This table lists the density, minimum direct gap and volume per atom of 15 crystals that contain boron. The values were calculated with SCAN in GPAW. The calculations did not produce the mean atomic mass. It was worked out from the formula.

| crystal | structure | density (g/cm³) | minimum direct gap (eV) | mean atomic mass (u) | volume per atom (Å³) |
|---|---|---|---|---|---|
| BN | wurtzite | 3.52 | 9.0 | 12.41 | 5.861 |
| Li4BN2Cl | P4/mmm | 1.23 | 2.9 | 12.75 | 17.258 |
| B2CS | I-42d | 3.11 | 1.6 | 16.42 | 8.774 |
| AlBN2 | P3m1 | 3.33 | 5.6 | 16.45 | 8.203 |
| BP | wurtzite | 2.99 | 3.1 | 20.89 | 11.600 |
| BP | zinc blende | 2.99 | 3.8 | 20.89 | 11.617 |
| ScBN2 | P3m1 | 3.44 | 2.5 | 20.95 | 10.121 |
| B2AsP | P3m1 | 4.20 | 2.8 | 31.88 | 12.605 |
| InB3P4 | P-43m | 3.82 | 0.2 | 33.89 | 14.737 |
| GaBP2 | P3m1 | 3.72 | 1.3 | 35.62 | 15.904 |
| BAs | zinc blende | 5.23 | 3.6 | 42.87 | 13.611 |
| GaBAsP | Pmm2 | 4.60 | 0.7 | 46.61 | 16.809 |
| B2SbAs | P-4m2 | 5.76 | 1.1 | 54.58 | 15.726 |
| CuBSe2 | I-42d | 5.76 | 1.7 | 58.07 | 16.734 |
| Al3BSb2As2 | Pmm2 | 4.34 | 0.3 | 60.64 | 23.227 |

When the volume per atom is larger, the mean atomic mass is usually higher too. Comparing Li4BN2Cl and B2AsP shows an exception. The volume per atom is larger for Li4BN2Cl (17.258 Å³) than for B2AsP (12.605 Å³). The mean atomic mass, however, is lower for Li4BN2Cl (12.75 u) than for B2AsP (31.88 u). Of the crystals in the table, 5 contain arsenic. Their mean volume per atom is 16.396 Å³. The mean volume per atom of all others is 12.081 Å³.